We calculated the mean nearest-neighbour distance and density for 12 crystals of space group Ibam with MACE-MPA-0 in MACE, and the results are listed below. The mean atomic mass is worked out from the formula, not from the calculations.

| crystal | mean nearest-neighbour distance (Å) | mean atomic mass (u) | density (g/cm³) |
|---|---|---|---|
| W | 2.6307 | 184 | 18.337 |
| Sr2HgBi2 | 3.1649 | 159 | 7.174 |
| LiAg3O2 | 2.1028 | 60 | 6.870 |
| Zr | 3.0254 | 91 | 6.457 |
| Ba2I2O | 2.9795 | 109 | 4.847 |
| Sr2I2O | 2.8008 | 89 | 4.487 |
| Cs2MnS2 | 2.9073 | 77 | 3.742 |
| Na2ZnSe2 | 2.6701 | 54 | 3.647 |
| K2GeAs2 | 2.8376 | 60 | 3.181 |
| Rb2MnS2 | 2.8078 | 58 | 3.168 |
| Na2ZnS2 | 2.5421 | 35 | 2.696 |
| K2MnS2 | 2.7458 | 39 | 2.329 |

The highest density belongs to W (18.337 g/cm³), and the lowest to K2MnS2 (2.329 g/cm³). Crystals with a higher mean atomic mass mostly have a higher density as well.

The trend is not followed by Sr2I2O and LiAg3O2. The mean atomic mass of Sr2I2O is higher (89 u, against 60 u for LiAg3O2), while the density of Sr2I2O, at 4.487 g/cm³, is lower than the 6.870 g/cm³ of LiAg3O2. Sr2I2O has the heavier atoms but also the larger volume per atom, 32.94 Å³ compared with 14.61 Å³ for LiAg3O2. The extra room explains why Sr2I2O ends up the less dense of the two.